# Shear modulus, bulk modulus and elastic constant C11 in a set of crystals that contain tellurium

All 8 crystals that contain tellurium in the table were run with LDA in SIESTA, and the columns give shear modulus, bulk modulus and elastic constant C11.

```
crystal,structure,shear modulus (GPa),bulk modulus (GPa),C11 (GPa)
Cd3TeS2,P3m1,15,65,88.7
AgInTe2,I-42d,15,53,64.6
Al2TeSe,P-6m2,17,30,83.6
Sc2Te3,R-3m,24,38,78.8
ZnTe,rock salt,27,70,131.8
Sn2TeSe,R-3m,33,55,98.5
Sn3Te2Se,P-3m1,33,54,97.0
MoTeS,R3m,42,66,190.1
```

Crystals with a higher shear modulus mostly have a higher elastic constant C11 as well, though not in every case. An exception shows up with Sc2Te3, whose shear modulus of 24 GPa is higher than that of Cd3TeS2 (15 GPa). Its elastic constant C11, 78.8 GPa, is nonetheless lower than the 88.7 GPa of Cd3TeS2.